## Table of density, volume per atom and minimum direct gap for crystals of space group Pmmm

This report covers 10 crystals of space group Pmmm. Their density, volume per atom and minimum direct gap were obtained from PBEsol calculations carried out with VASP. The mean atomic mass is included for reference and is simply worked out from the formula of each crystal.

```
crystal,density (g/cm³),volume per atom (Å³),mean atomic mass (u),minimum direct gap (eV)
Mg2ZnO3,4.7,9.5,27.0,2.57
ZrSiGe2O8,5.4,10.1,32.7,1.23
Zr3TiO8,6.0,10.4,37.5,1.78
HfTiO4,7.0,11.4,48.4,1.91
Mg3HgF8,4.7,12.6,35.5,2.97
BaMgHfTiO6,6.3,12.8,48.4,2.27
BaSrZrPbO6,6.9,14.9,61.9,1.98
MgAgHBr2,5.0,19.5,58.6,2.22
Na3Li3P2,1.2,25.4,19.0,0.64
Pb8Te7S,8.3,32.4,161.4,0.37
```

Sorted from the highest density to the lowest density, the list starts with Pb8Te7S at 8.3 g/cm³ and ends with Na3Li3P2 at 1.2 g/cm³. Crystals with a higher mean atomic mass tend to have a higher density as well, though this is not a strict rule. An example that breaks the trend is MgAgHBr2, which has a higher mean atomic mass than Zr3TiO8 (58.6 u and 37.5 u) but a density that is lower (5.0 g/cm³ and 6.0 g/cm³). Density is the mean atomic mass divided by the volume per atom. The heavier atoms of MgAgHBr2 are spread over 19.5 Å³ each, against 10.4 Å³ for Zr3TiO8, so MgAgHBr2 ends up less dense.